### Calculated minimum optical phonon frequency, Poisson's ratio and longitudinal speed of sound of crystals that contain zirconium

The table lists 11 crystals that contain zirconium with their minimum optical phonon frequency, Poisson's ratio and longitudinal speed of sound. All values come from PET-MAD-S 1.6 calculations run in UPET 0.3.1.

```
crystal              min. optical phonon at Γ (cm⁻¹)  Poisson's ratio  longitudinal speed of sound (km/s)
Zr3Si3N8 (R-3m)                                 −153            0.293                               8.954
ZrNbC2 (P4/mmm)                                  193            0.222                               8.142
Zr2Nb3C2N3 (I4mm)                                 90            0.262                               7.415
ZrTaNb2N4 (P3m1)                                 105            0.188                               7.288
ZrHfNb2N4 (P-6m2)                                103            0.202                               7.089
Zr3HfN4 (C2/m)                                   122            0.242                               6.627
Zr2W3N5 (P-6m2)                                   71            0.255                               6.124
ZrHf3CN3 (Pmm2)                                   96            0.223                               5.947
Zr10AlGaSb6 (P-31m)                               69            0.258                               4.885
ZrTiGe2 (Amm2)                                    60            0.341                               4.874
Zr2SbAs3S12 (Pm)                                  44            0.318                               2.872
```

In the table, ZrNbC2 has the highest minimum optical phonon frequency. That value is 193 cm⁻¹. At the other end sits Zr3Si3N8, with −153 cm⁻¹. Now compare the minimum optical phonon frequency with the Poisson's ratio. Crystals whose minimum optical phonon frequency is higher mostly have a lower Poisson's ratio. This is a tendency, not a strict rule.

Compare ZrNbC2 with ZrTaNb2N4. The minimum optical phonon frequency is 193 cm⁻¹ for ZrNbC2 and 105 cm⁻¹ for ZrTaNb2N4. The Poisson's ratio is 0.222 for ZrNbC2 and 0.188 for ZrTaNb2N4. So here the trend breaks, since the Poisson's ratio of ZrNbC2 is higher. Here is another exception. Zr3HfN4 has the higher minimum optical phonon frequency, 122 cm⁻¹ against 103 cm⁻¹ for ZrHfNb2N4. Still, its Poisson's ratio is higher: 0.242 against 0.202. 4 of the crystals contain niobium. Their average minimum optical phonon frequency comes to 123 cm⁻¹. The other crystals average 44 cm⁻¹. Here is how to read a minus sign in this table. It marks an imaginary phonon frequency. An imaginary frequency means the structure is not stable in this form.